The work function, surface energy and density of states near the Fermi level of 8 films that contain titanium were computed in the unnamed code at the r2SCAN level and are listed here.

```
crystal         crystal structure    film  work function (eV)  surface energy (J/m²)  DOS within 0.2 eV of the Fermi level (states/eV per atom)
Hf2TiC3(010)                 Cmmm  20.3 Å                 4.3                    1.8                                                      0.119
TiNbO4(100)                 I-4m2   5.9 Å                 3.6                    0.9                                                      0.178
Ti5WC6(100)                  C2/m  12.8 Å                 4.0                    1.8                                                      0.210
TiTaNb2C4(110)               P4mm   6.6 Å                 3.5                    1.6                                                      0.277
Ti4AlRu5(101)              P4/mmm  11.9 Å                 3.5                    3.1                                                      0.353
ZrTiSi4(110)                 F222   8.6 Å                 4.0                    2.0                                                      0.568
TiAlRu2(110)               P4/mmm   8.5 Å                 4.6                    2.6                                                      0.580
TiAl5Ru6(010)                Cmmm  19.0 Å                 4.7                    2.4                                                      0.761
```

Where the density of states near the Fermi level is higher, the surface energy is usually higher too. TiAl5Ru6(010) and Ti4AlRu5(101) run against this tendency: TiAl5Ru6(010) has the higher density of states near the Fermi level (0.761 states/eV per atom against 0.353 states/eV per atom), yet its surface energy is lower, 2.4 J/m² against 3.1 J/m². For the rest of the table the mean surface energy is 1.6 J/m², compared with 2.7 J/m² for the 3 crystals that contain ruthenium.